## Results for gallium-doped crystals: density of states near the Fermi level and maximum atomic spin moment

We calculated the density of states near the Fermi level and maximum atomic spin moment of 6 gallium-doped crystals. The calculations used HSE06 and were run in the unnamed code. These calculations start from structures relaxed with a different method, r2SCAN.

```
crystal      crystal structure                      defect  DOS within 0.4 eV of the Fermi level (states/eV per atom)  max. spin moment of an atom (μB)
Al6Co3NiRu2               Pmmm  Ga-doped, cell of 24 atoms                                                      0.261                               1.3
Co3Si                 P6_3/mmc  Ga-doped, cell of 24 atoms                                                      0.308                               1.8
Mn5Si3                P6_3/mcm  Ga-doped, cell of 32 atoms                                                      0.318                               3.7
MnCo2Si                Heusler  Ga-doped, cell of 32 atoms                                                      0.339                               3.5
AlFeCo2                Heusler  Ga-doped, cell of 32 atoms                                                      0.434                               3.2
MnPt3               Cu3Au type  Ga-doped, cell of 32 atoms                                                      0.509                               4.4
```

At the top of the range in maximum atomic spin moment is Ga-doped MnPt3, with 4.4 μB. At the bottom is Ga-doped Al6Co3NiRu2, with 1.3 μB. In general, a larger maximum atomic spin moment goes with a higher density of states near the Fermi level.

Ga-doped Mn5Si3 and Ga-doped AlFeCo2 break the tendency. With 3.7 μB, Ga-doped Mn5Si3 has a larger maximum atomic spin moment than Ga-doped AlFeCo2, which has 3.2 μB. Yet the density of states near the Fermi level of Ga-doped Mn5Si3, 0.318 states/eV per atom, is lower than that of Ga-doped AlFeCo2, 0.434 states/eV per atom. The 3 crystals that contain manganese have a mean maximum atomic spin moment of 3.9 μB. The others have a mean of 2.1 μB.